This table covers 9 crystals of three elements. For each crystal it gives longitudinal speed of sound, transverse speed of sound, electronic permittivity and bulk modulus. The values come from PBEsol calculations run in VASP.

```
crystal  structure  longitudinal speed of sound (km/s)  transverse speed of sound (km/s)  electronic relative permittivity  bulk modulus (GPa)
Mg3AsP        P3m1                                 5.7                               3.0                            10.110                  60
Si7SnC8         Pm                                10.5                               6.5                             7.563                 207
Zn2BeS3        R3m                                 6.0                               3.3                             5.813                  83
Ca4SO3       Pm-3m                                 7.5                               4.5                             4.403                  89
KLiSe       P4/nmm                                 4.1                               2.4                             4.124                  26
Mg4H7F        Amm2                                 7.8                               4.5                             3.654                  56
Cs2IBr     Heusler                                 2.2                               1.2                             3.317                  14
ZnCdF4        Cmmm                                 5.1                               2.3                             2.618                 100
SiGeO4       F-43m                                 8.8                               4.1                             2.173                 132
```

Of all crystals in the table, Si7SnC8 has the highest longitudinal speed of sound, with 10.5 km/s. Cs2IBr has the lowest, with 2.2 km/s. Crystals with a higher transverse speed of sound mostly have a higher longitudinal speed of sound as well. Ca4SO3 and SiGeO4 are an example of an exception. Although the transverse speed of sound of Ca4SO3 is higher, at 4.5 km/s against 4.1 km/s, its longitudinal speed of sound is lower, at 7.5 km/s against 8.8 km/s.